Crystals that contain germanium: mean nearest-neighbour distance and density

We report the mean nearest-neighbour distance and density of 13 crystals that contain germanium. The values were obtained from rigid-ion Morse calculations in LAMMPS.

```
crystal,structure,mean nearest-neighbour distance (Å),density (g/cm³)
Zr2GeSnO8,Immm,1.969,5.92
GeSnO4,Pmma,1.919,6.02
GeSnO4,I-4m2,1.910,6.04
ZrGe3O8,Pmmm,1.904,5.87
TiGe3O8,Pmmm,1.899,5.64
Ge3SnO8,P2,1.859,6.47
TiNi4GeO8,F-43m,1.855,5.54
Mg4SiGe2SnO12,P1,1.812,4.30
TiGeO4,Imm2,1.791,3.26
Ti4GeSnO12,C222,1.769,2.71
Zr2SiGeO8,R3m,1.721,2.23
GeO2,R32,1.716,2.86
GeO2,Pccn,1.712,3.42
```

In most cases, the crystals with the larger mean nearest-neighbour distance also have the higher density. Zr2GeSnO8 and Ge3SnO8 run against this tendency. Zr2GeSnO8 has the larger mean nearest-neighbour distance of the two (1.969 Å against 1.859 Å), yet its density is lower (5.92 g/cm³ against 6.47 g/cm³). Across the table, the density spans from 2.23 g/cm³ for Zr2SiGeO8 up to 6.47 g/cm³ for Ge3SnO8.

The calculations say nothing about whether each of these crystals can be made. Several exist only on paper.